Table of mean nearest-neighbour distance and band gap for films with (010) faces

Calculations with r2SCAN in VASP yield the mean nearest-neighbour distance and band gap for 13 films with (010) faces. These values make up the table.

```
crystal         crystal structure    film  mean nearest-neighbour distance (Å)  band gap (eV)
CaF2(010)                  Pmc2_1   4.2 Å                               2.1930           6.58
MgHf2O5(010)                 Cmcm  10.3 Å                               1.9708           4.03
Li2TiO3(010)                 C2/c   8.6 Å                               1.8959           2.58
AlIn2AsP2(010)                 Cm   4.1 Å                               2.3869           2.20
AlGa2As3(010)              Cmc2_1   6.9 Å                               2.4010           1.66
PbSnS2(010)                  Amm2   8.2 Å                               2.6231           1.44
GaIn2AsP2(010)               Imm2  18.4 Å                               2.4435           1.16
Sc4InN5(010)                 Immm   6.8 Å                               2.2212           1.10
LaAsTe(010)                  Pnma   8.3 Å                               2.7989           0.90
CdSb(010)                    Pbca  12.4 Å                               2.8073           0.74
ZnNiS4(010)                P2_1/c  11.4 Å                               2.1657           0.00
NiPdSi2(010)               Pmn2_1  16.1 Å                               2.3362           0.00
Si2GeC5(010)                   Cm   7.5 Å                               1.6767           0.00
```

Sorting the crystals by band gap leaves their mean nearest-neighbour distances without a recognizable pattern. Of all crystals in the table, CdSb(010) has the largest mean nearest-neighbour distance, at 2.8073 Å. The smallest mean nearest-neighbour distance belongs to Si2GeC5(010), at 1.6767 Å.